# Density of states near the Fermi level and work function in a set of films with (001) faces

This entry holds the density of states near the Fermi level and work function of 13 films with (001) faces, as calculated with r2SCAN in VASP. The structures used here come from earlier relaxations with PBE.

```
crystal        crystal structure    film  DOS within 0.2 eV of the Fermi level (states/eV per atom)  work function (eV)
YSb(001)               rock salt  18.6 Å                                                        0.1                 4.2
ZrTa2Si6(001)               C222  13.4 Å                                                        0.4                 4.1
Cu4Pt(001)                  Immm   6.6 Å                                                        0.4                 4.4
LiNiO2(001)             I4_1/amd   6.2 Å                                                        0.5                 5.0
TiSi2(001)                  Fddd  10.7 Å                                                        0.5                 3.7
Ni3Sn4(001)                 C2/m  10.2 Å                                                        0.6                 4.4
TiGe2(001)                  Fddd  13.2 Å                                                        0.7                 4.2
PtW(001)                    Pmma   5.0 Å                                                        0.7                 5.1
ScAu2(001)                I4/mmm   4.4 Å                                                        0.7                 4.6
IrW(001)                    Pmma  14.6 Å                                                        0.8                 5.1
TaW2(001)                   Fmmm   6.8 Å                                                        0.8                 5.0
Ti2N(001)                 rutile   4.6 Å                                                        1.0                 3.4
Nb(001)                      bcc  11.6 Å                                                        1.2                 3.5
```

Taking the 3 crystals that contain tungsten separately, their mean work function comes to 5.1 eV, while the others average 4.2 eV. Density of states near the Fermi level and work function do not appear to be connected in any clear way here.